Results for crystals that contain bismuth: minimum direct gap and effective electron mass

For 14 crystals that contain bismuth, the minimum direct gap and effective electron mass were calculated with GLLB-SC using GPAW, and the results are collected in the table below. All structures were first relaxed with r2SCAN and then used unchanged in the calculations. The calculations do not produce the mean atomic mass, which is determined by the formula of each crystal.

```
crystal         structure  minimum direct gap (eV)  electron mass (mₑ)  mean atomic mass (u)
Cd4Bi6ICl              C2                    0.800               0.260                155.49
Tl3BiSe3              R3m                    1.982               0.515                151.29
TlBiSe2              R-3m                    0.795               0.155                142.83
BiSeI                Pnma                    2.839               0.357                138.28
ZrCoBi       half-Heusler                    2.201               1.236                119.71
TlBiS2               R-3m                    1.267               0.220                119.37
Ge2Bi2Se5              Cm                    0.971               0.197                106.45
Cd2Bi2S4IBr            Cm                    3.192               0.384                 97.78
K3Bi                Fm-3m                    1.856               0.157                 81.57
Cs2AgBiCl6          Fm-3m                    4.238               0.377                 79.54
Ba2BiSbO6           Fm-3m                    4.262               0.362                 70.14
NaSn2BiO6            P4mm                    4.061               0.330                 56.54
KTi2BiO6            Fm-3m                    4.077               0.381                 43.98
NaBiF6                R-3                    6.285               1.503                 43.24
```

In terms of effective electron mass, the extremes are NaBiF6 (1.503 mₑ) and TlBiSe2 (0.155 mₑ). Sorting the table by effective electron mass shows the minimum direct gap generally increasing as well, with some exceptions. For ZrCoBi and Ba2BiSbO6 the pattern is reversed: ZrCoBi has the larger effective electron mass (1.236 mₑ vs 0.362 mₑ) but the smaller minimum direct gap (2.201 eV vs 4.262 eV). Another such case is Tl3BiSe3. Its effective electron mass is larger than that of NaSn2BiO6 (0.515 mₑ and 0.330 mₑ respectively), yet its minimum direct gap is smaller (1.982 eV as opposed to 4.061 eV). Whether each of these crystals can be made is not something this type of calculation can establish, and some exist only on paper.